The table lists the band gap, volume per atom and formation energy of 8 crystals of space group P3m1 that contain germanium. All values were calculated with AM05 in SIESTA.

```
crystal     band gap (eV)  volume per atom (Å³)  formation energy (eV/atom)
Mg4SiGeO8           3.745                 10.99                       -2.51
Si3GeO8             4.604                 18.41                       -2.34
Zn4SiGeO8           1.953                 10.98                       -1.69
Cd4SiGeO8           0.977                 13.71                       -1.52
LiMgGa2Ge2          0.000                 18.23                       -0.15
MgGeAs2             0.000                 25.97                       -0.10
MgGeP2              0.000                 23.05                       -0.10
InAg9GeBi           0.000                 18.38                        0.04
```

Ordering the crystals by rising formation energy puts them roughly in order of falling band gap. Compare Si3GeO8 and Mg4SiGeO8. The formation energy is -2.34 eV/atom for Si3GeO8 and -2.51 eV/atom for Mg4SiGeO8, so Si3GeO8 has the higher formation energy. Still, its band gap of 4.604 eV is larger than the 3.745 eV of Mg4SiGeO8. Averaged over the 4 crystals that contain oxygen, the band gap is 2.820 eV. For the others it is 0.000 eV.

AM05 usually gives band gaps that are smaller than the measured ones.